Calculated band gap and volume per atom of crystals of space group I2_12_12_1

The data cover 9 crystals of space group I2_12_12_1. Their band gap and volume per atom were computed in VASP 6.6.1 at the PBEsol level. The mean atomic mass follows directly from the formula of each crystal.

<table>
<tr><th>crystal</th><th>mean atomic mass (u)</th><th>band gap (eV)</th><th>volume per atom (Å³)</th></tr>
<tr><td>GaInAsN</td><td>68.37</td><td>0.00</td><td>18.4</td></tr>
<tr><td>MgSnSeC</td><td>58.50</td><td>0.32</td><td>20.7</td></tr>
<tr><td>Hf3SnO8</td><td>65.18</td><td>3.80</td><td>13.8</td></tr>
<tr><td>InAuTeS</td><td>117.86</td><td>0.00</td><td>27.8</td></tr>
<tr><td>GaCuTeS</td><td>73.23</td><td>0.28</td><td>22.3</td></tr>
<tr><td>AlAuSeS</td><td>83.75</td><td>0.61</td><td>22.0</td></tr>
<tr><td>InCuPI</td><td>84.06</td><td>0.18</td><td>26.3</td></tr>
<tr><td>AlCuTeS</td><td>62.55</td><td>0.71</td><td>22.2</td></tr>
<tr><td>InCuTeS</td><td>84.51</td><td>0.00</td><td>25.0</td></tr>
</table>

Consider the series AlCuTeS 0.71 eV, GaCuTeS 0.28 eV, InCuTeS 0.00 eV. One element moves down its group, and the band gap falls at every step. In most cases, the crystal with the larger band gap has the lower mean atomic mass. Some pairs break this pattern. Hf3SnO8 and MgSnSeC form an exception. The band gap of Hf3SnO8 is 3.80 eV, against 0.32 eV for MgSnSeC. The mean atomic mass of Hf3SnO8 is 65.18 u, which is higher than the 58.50 u of MgSnSeC. The mean band gap is 0.04 eV for the 4 crystals that contain indium. It is 1.14 eV for the remaining crystals.